# Computed surface energy and mean nearest-neighbour distance for a set of films that contain zinc

Here we look at 12 films that contain zinc. Their surface energy and mean nearest-neighbour distance, as listed below, are results of calculations with MACE-MPA-0, performed in MACE.

| crystal | crystal structure | film | surface energy (J/m²) | mean nearest-neighbour distance (Å) |
|---|---|---|---|---|
| HgZnTe2(11-20) | R3m | 11.1 Å | 0.1 | 2.703 |
| ZnSnSb2(110) | I-42d | 8.9 Å | 0.4 | 2.699 |
| MgZn2P2(11-20) | P-3m1 | 3.9 Å | 0.6 | 2.440 |
| MnZn4Se5(11-20) | R3m | 4.1 Å | 0.3 | 2.422 |
| Zn5TeSe2S2(010) | Imm2 | 8.0 Å | 0.3 | 2.399 |
| Mg5Zn2O7(100) | C2/m | 9.4 Å | 1.1 | 2.059 |
| Mg4ZnO5(001) | Immm | 7.5 Å | 2.1 | 2.053 |
| Zn3SO2(110) | Cmc2_1 | 10.2 Å | 0.5 | 2.026 |
| MgZn4O5(100) | I-4 | 14.4 Å | 1.6 | 1.975 |
| Li2ZnGeO4(010) | C2/m | 7.3 Å | 1.0 | 1.923 |
| ZnSiN2(100) | Pna2_1 | 13.1 Å | 1.9 | 1.792 |
| ZnSiO3(001) | C2/m | 22.1 Å | 0.7 | 1.781 |

Among these crystals, the surface energy is highest for Mg4ZnO5(001) and lowest for HgZnTe2(11-20), with values of 2.1 J/m² and 0.1 J/m² respectively. In most cases, a crystal whose surface energy is higher has a mean nearest-neighbour distance that is smaller. The tendency does not hold for every pair. Compare Mg4ZnO5(001) and ZnSiO3(001): Mg4ZnO5(001) has the higher surface energy (2.1 J/m² against 0.7 J/m²), while its mean nearest-neighbour distance is larger (2.053 Å against 1.781 Å). It is useful to divide the table into two groups. For the 4 crystals that contain magnesium, the mean surface energy is 1.4 J/m². For the other crystals it is 0.7 J/m².